### Survey of films that contain titanium with respect to ionisation energy, band gap and electron affinity

Listed below are 15 films that contain titanium together with their ionisation energy, band gap and electron affinity. Each value is the result of an HSE06 calculation performed in the unnamed plane-wave code. The geometries were taken from an earlier relaxation carried out with PBEsol.

| crystal | crystal structure | film | ionisation energy (eV) | band gap (eV) | electron affinity (eV) |
|---|---|---|---|---|---|
| TiPtGe(110) | half-Heusler | 10.5 Å | 4.5 | 0.39 | 4.08 |
| Ti2Ni2SiGe(110) | – | 8 Å, Si at the surface | 4.1 | 0.43 | 3.71 |
| TiNiGe(110) | – | 8 Å, Ge at the surface | 4.3 | 0.43 | 3.83 |
| HfTiCo2Sb2(11-20) | R3m | 8.4 Å | 4.5 | 0.76 | 3.74 |
| BaTiS4(110) | C2/c | 12.7 Å | 5.4 | 2.30 | 3.07 |
| Ti2SeO3(001) | – | 9 Å, Se at the surface | 7.3 | 2.71 | 4.63 |
| Cs2TiBr3Cl3(11-20) | R3m | 14.8 Å | 7.3 | 2.92 | 4.35 |
| TiSiN2O(010) | Cc | 8.7 Å | 5.8 | 2.95 | 2.90 |
| Ti2SO3(001) | – | 9 Å, S at the surface | 7.9 | 3.17 | 4.78 |
| TiO2(110) | I4_1/amd | 4.0 Å | 7.0 | 3.49 | 3.50 |
| HfTiO4(001) | P2/c | 10.1 Å | 7.0 | 3.81 | 3.17 |
| ZrTiO4(001) | P2/c | 10.2 Å | 7.1 | 3.89 | 3.17 |
| SrCaTi2O6(100) | I-42m | 10.8 Å | 7.3 | 4.16 | 3.13 |
| SrTiO3(100) | I4/mcm | 5.5 Å | 6.5 | 4.80 | 1.70 |
| Sc2TiSiO7(010) | Cm | 13.0 Å | 7.3 | 5.64 | 1.69 |

The band gap ranges from 0.39 eV for TiPtGe(110) to 5.64 eV for Sc2TiSiO7(010). In general, the band gap is larger where the ionisation energy is higher, with some exceptions. One departure from the trend concerns Ti2SeO3(001) and SrTiO3(100). With an ionisation energy of 7.3 eV, Ti2SeO3(001) lies above SrTiO3(100) at 6.5 eV, but its band gap, 2.71 eV, is smaller than that of SrTiO3(100), 4.80 eV. The comparison of Cs2TiBr3Cl3(11-20) with HfTiO4(001) gives a further counterexample. Here Cs2TiBr3Cl3(11-20) has the higher ionisation energy (7.3 eV versus 7.0 eV), and its band gap, at 2.92 eV, is nevertheless smaller than the value of 3.81 eV for HfTiO4(001). Among the crystals in the table, 3 contain germanium. Their mean band gap is 0.42 eV, while that of the rest is 3.38 eV.